Computed surface energy and mean nearest-neighbour distance, films that contain sulfur

The surface energy and mean nearest-neighbour distance shown here were calculated for 13 films that contain sulfur with SevenNet at the SevenNet-l3i5 level.

\begin{tabular}{lrrrr}
\hline
crystal & crystal structure & film & surface energy (J/m²) & mean nearest-neighbour distance (Å) \\
\hline
In4SeS5(100) & C2 & 4.9 Å & 0.3 & 2.588 \\
VS2(100) & rutile & 11.3 Å & 0.0 & 2.275 \\
Pd4S(100) & P-42\_1c & 5.1 Å & 0.7 & 2.342 \\
Pb2SeS(100) & P4/nmm & 4.3 Å & 0.2 & 2.793 \\
ZnHgSeS(11-20) & P3m1 & 4.0 Å & 0.1 & 2.388 \\
Zn5TeSe3S(010) & Imm2 & 4.0 Å & 0.2 & 2.392 \\
Mg2TeS(010) & Cm & 6.5 Å & 0.4 & 2.510 \\
PbS(110) & rock salt & 6.3 Å & 0.5 & 2.899 \\
BeS(10-10) & wurtzite & 17.7 Å & 0.5 & 2.081 \\
MgCdS2(110) & P4/mmm & 13.3 Å & 0.3 & 2.636 \\
Pb5Se4S(010) & Immm & 6.2 Å & 0.1 & 2.806 \\
CdS(10-10) & wurtzite & 14.3 Å & 0.3 & 2.525 \\
SiS2(110) & I-42d & 10.0 Å & 0.5 & 2.097 \\
\hline
\end{tabular}

Compared crystal by crystal, surface energy and mean nearest-neighbour distance follow no recognizable pattern.